### Iron-doped crystals: density of states near the Fermi level, maximum atomic spin moment, substitution energy and distance to the site's neighbours

In the following table I have gathered the density of states near the Fermi level, maximum atomic spin moment, substitution energy and distance to the site's neighbours of 7 iron-doped crystals, which were obtained from PBE calculations carried out in the unnamed code.

<table>
<tr><th>crystal</th><th>crystal structure</th><th>defect</th><th>DOS within 0.4 eV of the Fermi level (states/eV per atom)</th><th>max. spin moment of an atom (μB)</th><th>substitution energy (eV)</th><th>mean distance to neighbours (Å)</th></tr>
<tr><td>HfNbAl6</td><td>C2/m</td><td>Fe-doped, cell of 24 atoms</td><td>0.388</td><td>2.36</td><td>1.001</td><td>2.8198</td></tr>
<tr><td>Ta2VB6</td><td>R-3m</td><td>Fe-doped, cell of 36 atoms</td><td>0.404</td><td>2.47</td><td>1.920</td><td>2.4058</td></tr>
<tr><td>VPt3</td><td>Cu3Au type</td><td>Fe-doped, cell of 32 atoms</td><td>1.091</td><td>3.33</td><td>0.841</td><td>2.7810</td></tr>
<tr><td>Zn2NiPd</td><td>Pmmm</td><td>Fe-doped, cell of 32 atoms</td><td>0.396</td><td>2.36</td><td>1.583</td><td>2.6750</td></tr>
<tr><td>Co3RuSi3Ge</td><td>R3</td><td>Fe-doped, cell of 32 atoms</td><td>0.539</td><td>0.68</td><td>0.209</td><td>2.5797</td></tr>
<tr><td>Al13Os4</td><td>C2/m</td><td>Fe-doped, cell of 34 atoms</td><td>0.345</td><td>2.36</td><td>0.703</td><td>2.7006</td></tr>
<tr><td>W2B</td><td>I4/mcm</td><td>Fe-doped, −2% biaxial strain in the (001) plane, cell of 24 atoms</td><td>0.540</td><td>1.35</td><td>0.156</td><td>2.7161</td></tr>
</table>

In most cases, the crystals with a higher substitution energy are also the ones whose maximum atomic spin moment is larger, so the two properties tend to rise together. Fe-doped Zn2NiPd does not follow this trend, however: its substitution energy is higher than that of Fe-doped VPt3 (1.583 eV against 0.841 eV), yet its maximum atomic spin moment, 2.36 μB, is smaller than the 3.33 μB of Fe-doped VPt3. The two ends of the range of maximum atomic spin moment are Fe-doped VPt3, with the largest maximum atomic spin moment of 3.33 μB, and Fe-doped Co3RuSi3Ge, with the smallest maximum atomic spin moment of 0.68 μB.

Only neutral defects are considered, and their energies are relative to the pure elements with which atoms are exchanged.